### Computed maximum gap near the Fermi level and change in volume per atom for a set of point defects in crystals that contain phosphorus

Listed below are the maximum gap near the Fermi level and change in volume per atom of 11 point defects in crystals that contain phosphorus, as obtained from calculations at the PBEsol level with GPAW.

| crystal | crystal structure | defect | max. gap near the Fermi level (eV) | change in volume (%) |
|---|---|---|---|---|
| Sc3PO7 | R3m | 14.3% F | 3.885 | 4.797 |
| AlP | wurtzite | Mg-doped, cell of 36 atoms | 1.825 | 0.868 |
| Al4AsP3 | Pm | 4.17% Ge | 1.314 | -0.061 |
| CaLiP | P-62m | Zn-doped, cell of 27 atoms | 1.290 | -0.650 |
| AlInP2 | R3m | Ge-doped, cell of 28 atoms | 1.268 | 0.893 |
| Al2InP3 | P3m1 | Mg-doped, cell of 24 atoms | 1.140 | -0.731 |
| Ba2PCl | R-3m | 14.3% O | 1.048 | -2.167 |
| Al4SbAs2P | Pm | Te-doped, cell of 32 atoms | 1.040 | 0.128 |
| Al2InAsP2 | Imm2 | Cd-doped, cell of 30 atoms | 0.940 | -0.350 |
| AlIn2SbP2 | Imm2 | Ge-doped, cell of 30 atoms | 0.555 | -1.325 |
| NbFeP | half-Heusler | 25% Te | 0.329 | 5.808 |

The maximum gap near the Fermi level ranges from 0.329 eV for NbFeP with 25% Te to 3.885 eV for Sc3PO7 with 14.3% F. No consistent tendency in the change in volume per atom can be read from the maximum gap near the Fermi level for this set of crystals.